### Crystals that contain oxygen: shear modulus, bulk modulus and density

For 11 crystals that contain oxygen, the shear modulus, bulk modulus and density were obtained from MACE-MPA-0 calculations carried out with MACE, and the results are collected in the following table.

| crystal | shear modulus (GPa) | bulk modulus (GPa) | density (g/cm³) |
|---|---|---|---|
| SrPbO3 (Cmcm) | 51 | 105 | 7.6 |
| LaYH2O4 (P-1) | 44 | 97 | 4.9 |
| SiGe3Sn4O16 (Immm) | 109 | 196 | 6.2 |
| Zn3As2O8 (C2/c) | 19 | 35 | 4.0 |
| LaHf2AgO6 (P4/mmm) | 76 | 181 | 8.4 |
| Sr3Hf2NbO9 (P4/mmm) | 89 | 164 | 6.8 |
| HfGe2SnO8 (C222) | 61 | 154 | 6.3 |
| CaTiSeO2 (P3m1) | 39 | 103 | 4.3 |
| Ba3Hf2SnO9 (P-3m1) | 91 | 150 | 7.7 |
| Ba2ZrPbO6 (Fm-3m) | 67 | 130 | 7.0 |
| ZnO (P4_2/mnm) | 31 | 114 | 5.2 |

As a rule, those crystals whose density is higher also have a shear modulus that is higher. Not every crystal fits. SrPbO3 has a higher density than SiGe3Sn4O16 (7.6 g/cm³ against 6.2 g/cm³), but a lower shear modulus (51 GPa against 109 GPa). Among the crystals in the table, LaHf2AgO6 has the highest density, at 8.4 g/cm³, while Zn3As2O8 has the lowest, at 4.0 g/cm³. Although the density of SiGe3Sn4O16 (6.2 g/cm³) is close to that of HfGe2SnO8 (6.3 g/cm³), the two differ markedly in shear modulus, with 109 GPa and 61 GPa. For the 4 crystals that contain hafnium, the density averages 7.3 g/cm³. The other crystals have a mean value of 5.6 g/cm³.